# Computed values for crystals of space group P-3m1: minimum direct gaps

The following table contains the minimum direct gaps of 11 crystals of space group P-3m1. None of the values are measured. They were obtained from calculations with LDA (VWN) in FLEUR MaX-R8.1. The atomic positions and cell shapes were optimized in advance with another method, rev-vdW-DF2. The mean atomic mass needs no calculation, since it is determined by the formula of each crystal.

```
crystal    minimum direct gap (eV)  mean atomic mass (u)
Cd2Bi2Se5                    0.201                 115.3
Sr2Bi2Se5                    0.526                 109.8
HfSnS4                       1.454                  70.9
Sc4GeTe7                     0.958                  95.5
In2Ge2O5                     0.386                  50.5
WMoSe4                       1.272                  99.3
NiO2                         0.899                  30.2
TiSnS4                       0.507                  49.1
WMoTe3Se                     0.901                 123.6
ZrSnS4                       1.396                  56.4
Si3H                         1.245                  21.3
```

Among the crystals in the table, HfSnS4 has the largest minimum direct gap, at 1.454 eV, and Cd2Bi2Se5 the smallest, at 0.201 eV. Knowing the mean atomic mass of a crystal in this table does not allow a reliable guess at its minimum direct gap. The minimum direct gap increases steadily along the series TiSnS4 0.507 eV, ZrSnS4 1.396 eV, HfSnS4 1.454 eV, in which one element is replaced by the next one down its group.